**Crystals of space group R-3 compared by effective electron masses**

The table lists the effective electron masses of 8 crystals of space group R-3, calculated with r2SCAN in VASP. Before these calculations, the structures were relaxed with PBE. Mean atomic mass follows from the formula alone and is not a result of the calculations.

<table>
<tr><th>crystal</th><th>electron mass (mₑ)</th><th>mean atomic mass (u)</th></tr>
<tr><td>AlGaBi2O6</td><td>0.4</td><td>61.07</td></tr>
<tr><td>LiBiO3</td><td>0.4</td><td>52.78</td></tr>
<tr><td>Li2TaSbO6</td><td>0.6</td><td>41.26</td></tr>
<tr><td>Li2TaNbO6</td><td>0.6</td><td>38.37</td></tr>
<tr><td>Li2NbBiO6</td><td>0.7</td><td>41.18</td></tr>
<tr><td>Ga2InBiO6</td><td>0.7</td><td>55.92</td></tr>
<tr><td>CaLi3MnP3</td><td>1.2</td><td>26.09</td></tr>
<tr><td>MnNiO3</td><td>1.7</td><td>32.33</td></tr>
</table>

Splitting the table by whether the crystals contain bismuth gives a mean effective electron mass of 0.6 mₑ for those 4 and 1.0 mₑ for the others. Crystals with higher mean atomic masses mostly have smaller effective electron masses. The trend does not always hold. Ga2InBiO6 has a higher mean atomic mass than Li2TaSbO6 (55.92 u against 41.26 u), yet its effective electron mass is larger: 0.7 mₑ compared with 0.6 mₑ.